**Computed lattice thermal conductivity at 300 K and density of crystals that contain oxygen**

The following 12 crystals that contain oxygen were calculated with PBEsol in the unnamed code. The table gives their lattice thermal conductivity at 300 K and density.

```
crystal    structure  lattice thermal conductivity at 300 K (W/(m K))  density (g/cm³)
MgO        rock salt                                               54             3.58
YTaO4           P2/c                                                6             7.64
ZrGeO4        I4_1/a                                               11             6.06
TiSi3O8         Cmmm                                               24             4.25
Ba2ZrGeO6      Fm-3m                                                9             6.80
Cd2SnO4         Pbam                                                6             7.65
Hf3TiO8        P-43m                                                4             9.27
MgO             R-3m                                               19             3.55
Ba2HfTiO6       P4mm                                                6             7.31
GeSnO4          Pmmm                                               14             6.50
KTaO3            R-3                                                4             5.91
GeSnO4        I4_1md                                               15             6.53
```

Ranked by lattice thermal conductivity at 300 K, the crystals largely fall in the reverse order in density, but the match is not exact. The tendency does not hold for Ba2ZrGeO6 and KTaO3. Although Ba2ZrGeO6 has a higher lattice thermal conductivity at 300 K (9 W/(m K) against 4 W/(m K)), its density is higher (6.80 g/cm³ against 5.91 g/cm³).